# Calculated distance to the site's neighbours, maximum gap near the Fermi level, substitution energy and change in volume per atom for point defects in crystals that contain zinc

Entries: 11 point defects in crystals that contain zinc. Columns: distance to the site's neighbours, maximum gap near the Fermi level, substitution energy and change in volume per atom, as calculated with r2SCAN in VASP 6.6.1.

| crystal | crystal structure | defect | mean distance to neighbours (Å) | max. gap near the Fermi level (eV) | substitution energy (eV) | change in volume (%) |
|---|---|---|---|---|---|---|
| ZnAl2O4 | spinel | In-doped, cell of 28 atoms | 2.124 | 4.0 | 4.8 | 4.2 |
| Mg5ZnO6 | C2/m | N-doped, cell of 24 atoms | 2.117 | 3.1 | 5.5 | 0.8 |
| Zn4GeSnO8 | F-43m | Bi-doped, cell of 28 atoms | 2.322 | 1.3 | 3.3 | 7.8 |
| Zn6TeSe3S2 | Pm | Cl-doped, cell of 24 atoms | 2.596 | 1.1 | 1.4 | 1.6 |
| ZnGeO3 | R-3 | Cu-doped, cell of 40 atoms | 2.018 | 1.6 | 2.5 | -0.1 |
| Cu2ZnSnS4 | I-42m | Y-doped, cell of 32 atoms | 2.579 | 0.5 | -3.3 | 1.3 |
| Zn2BeCd3S6 | P3m1 | Ag-doped, cell of 36 atoms | 2.474 | 1.8 | 2.0 | -0.9 |
| MgZnSe2 | P3m1 | P-doped, cell of 36 atoms | 2.386 | 2.2 | 2.6 | -0.5 |
| ZnBeSi2As4 | I-4 | In-doped, cell of 32 atoms | 2.581 | 1.4 | 1.4 | 1.5 |
| ZnCd3Se4 | P-43m | Ga-doped, cell of 32 atoms | 2.488 | 1.0 | 1.2 | 1.3 |
| ZnCdO2 | R3m | Cl-doped, cell of 28 atoms | 2.530 | 0.4 | 1.4 | 3.7 |

Where the maximum gap near the Fermi level is larger, the substitution energy is higher in most cases. Not every pair follows this. For Ag-doped Zn2BeCd3S6 the maximum gap near the Fermi level is 1.8 eV, for Bi-doped Zn4GeSnO8 it is 1.3 eV, yet the substitution energy of Ag-doped Zn2BeCd3S6, at 2.0 eV, is lower than the 3.3 eV of Bi-doped Zn4GeSnO8. The maximum gap near the Fermi level ranges from 0.4 eV for Cl-doped ZnCdO2 to 4.0 eV for In-doped ZnAl2O4. For each defect: neutral charge, atoms added or removed via the pure elements.